**Table of Debye temperature and longitudinal speed of sound: crystals that contain tin**

The table lists Debye temperature and longitudinal speed of sound for 7 crystals that contain tin. All values were calculated with r2SCAN+SOC in the unnamed plane-wave code.

| crystal | elastic Debye temperature (K) | longitudinal speed of sound (km/s) |
|---|---|---|
| Si4Sn (C2/m) | 472 | 6.78 |
| Li7Sn2 (Cmmm) | 370 | 4.61 |
| SnS (rock salt) | 292 | 4.50 |
| SnSe (rock salt) | 253 | 3.99 |
| SnTe (rock salt) | 225 | 3.64 |
| Cs2SnCl6 (Fm-3m) | 143 | 2.43 |
| Cs2SnBr6 (Fm-3m) | 120 | 2.13 |

The order by Debye temperature and the order by longitudinal speed of sound agree without exception.